# Comparing net spin moments per atom in crystals that contain aluminium

The table below collects the net spin moments per atom for 10 crystals that contain aluminium, computed with PBEsol in SIESTA. For the structures, we used ones already relaxed with r2SCAN, a separate method from the one used here. The mean atomic mass column isn't a calculated result, since it simply follows from the formula. These are calculations, so they do not show whether every crystal here can be made. A few exist only on paper.

| crystal | net moment per atom (μB) | mean atomic mass (u) |
|---|---|---|
| La2AlFeSe6 (Fm-3m) | 0.38 | 83.4 |
| La2MnAlSe6 (Fm-3m) | 0.40 | 83.4 |
| AlFe6SnC2 (P4/mmm) | 0.85 | 50.5 |
| AlFe6SnC2 (Fm-3m) | 0.91 | 50.5 |
| AlInFe4B4 (Cmmm) | 0.52 | 40.8 |
| AlNi2Cu3O6 (C2/m) | 0.17 | 35.9 |
| LaTi2AlO6 (Pmn2_1) | 0.20 | 35.8 |
| LaTiAl2O6 (P4/mmm) | 0.10 | 33.7 |
| Al2NiCu3O6 (C2/m) | 0.08 | 33.3 |
| Al2CuO4 (Imma) | 0.14 | 25.9 |

If we look down the net spin moment per atom column, AlFe6SnC2 (Fm-3m) has the largest net spin moment per atom, 0.91 μB, while Al2NiCu3O6 has the smallest net spin moment per atom, 0.08 μB. Most of the time, the crystal with the larger net spin moment per atom is also the one with the higher mean atomic mass.

Not every pair fits. With 0.85 μB, AlFe6SnC2 (P4/mmm) has a larger net spin moment per atom than La2AlFeSe6 (0.38 μB), and still its mean atomic mass of 50.5 u is lower than that of La2AlFeSe6, 83.4 u. Next, AlFe6SnC2 (Fm-3m) and La2MnAlSe6 give us one more exception. Even though AlFe6SnC2 (Fm-3m) has the larger net spin moment per atom (0.91 μB, compared with 0.40 μB for La2MnAlSe6), the mean atomic mass of AlFe6SnC2 (Fm-3m) is lower, at 50.5 u against 83.4 u. Split the table into the 4 crystals that contain iron and the others, and the mean net spin moment per atom is 0.67 μB for the first group and 0.18 μB for the second.